Data on crystals of space group Imm2 that contain nitrogen: formation energy, lattice parameter a and density

This table collects calculated formation energy, lattice parameter a and density for 8 crystals of space group Imm2 that contain nitrogen, obtained with optB88-vdW as implemented in CP2K.

| crystal | formation energy (eV/atom) | a (Å) | density (g/cm³) |
|---|---|---|---|
| AlB3N4 | -1.04 | 2.647 | 2.28 |
| ScB3N4 | -0.64 | 2.669 | 2.58 |
| InB3N4 | -0.19 | 2.700 | 3.61 |
| Ti2NbCN2 | -1.47 | 3.074 | 6.16 |
| YScAlN3 | -1.70 | 3.163 | 4.78 |
| Hf2NbCN2 | -1.57 | 3.205 | 11.63 |
| YScGaN3 | -1.34 | 3.238 | 5.57 |
| Zr2NbCN2 | -1.48 | 3.246 | 7.23 |

For lattice parameter a, the extremes are Zr2NbCN2 with 3.246 Å and AlB3N4 with 2.647 Å. Where the lattice parameter a is larger, the density is in most cases higher too. This does not hold for YScAlN3 and Ti2NbCN2. The lattice parameter a of YScAlN3 is larger (3.163 Å against 3.074 Å), while its density is lower (4.78 g/cm³ against 6.16 g/cm³). Averaged over the 3 crystals that contain boron, the lattice parameter a is 2.672 Å, compared with 3.185 Å for the rest. Replacing one element by the next heavier member of its group does not move the lattice parameter a consistently one way: Ti2NbCN2 3.074 Å, Zr2NbCN2 3.246 Å, Hf2NbCN2 3.205 Å.